The table lists the mean nearest-neighbour distance, effective hole mass and formation energy of 16 crystals that contain silver, calculated with PBEsol in the unnamed plane-wave code.

\begin{tabular}{lrrrr}
\hline
crystal & structure & mean nearest-neighbour distance (Å) & hole mass (mₑ) & formation energy (eV/atom) \\
\hline
TaAgO3 & R-3c & 2.066 & 1.76 & -2.018 \\
Sr2AgSbO6 & I4/m & 2.113 & 1.49 & -1.789 \\
Al6Ag2AsP3Te4 & Fmm2 & 2.499 & 0.61 & -0.373 \\
Ag8SO3 & F-43m & 2.071 & 0.44 & 0.003 \\
NaCdAgSiS4 & I-4 & 2.304 & 1.18 & -0.675 \\
Cs5AgTe3 & P-62m & 3.301 & 1.65 & -0.810 \\
KAgSb2S4 & C2 & 2.530 & 0.36 & -0.433 \\
Al2TlAgF8 & I4/mmm & 1.973 & 1.21 & -2.774 \\
Al2AgAuS4 & P3m1 & 2.379 & 0.76 & -0.670 \\
Al2CuAgS4 & I-4 & 2.295 & 0.73 & -0.795 \\
CuAg2PS4 & I-4 & 2.210 & 0.81 & -0.241 \\
LiIn2AgSe4 & I-4 & 2.557 & 0.27 & -0.606 \\
GaAgO2 & P3m1 & 2.029 & 2.70 & -1.224 \\
Al3AgAsPTe2 & I2\_12\_12\_1 & 2.505 & 0.62 & -0.361 \\
AgAuO & Cmme & 2.034 & 0.27 & -0.005 \\
Ti3Ag2P6TeO24 & R3 & 1.639 & 3.29 & -2.225 \\
\hline
\end{tabular}

Mean effective hole mass: 1.66 mₑ for the 6 crystals that contain oxygen, 0.82 mₑ for the rest. Effective hole mass and formation energy mostly move in opposite directions here. One exception: CuAg2PS4 has a larger effective hole mass than LiIn2AgSe4 (0.81 mₑ against 0.27 mₑ), while its formation energy is higher (−0.241 eV/atom against −0.606 eV/atom).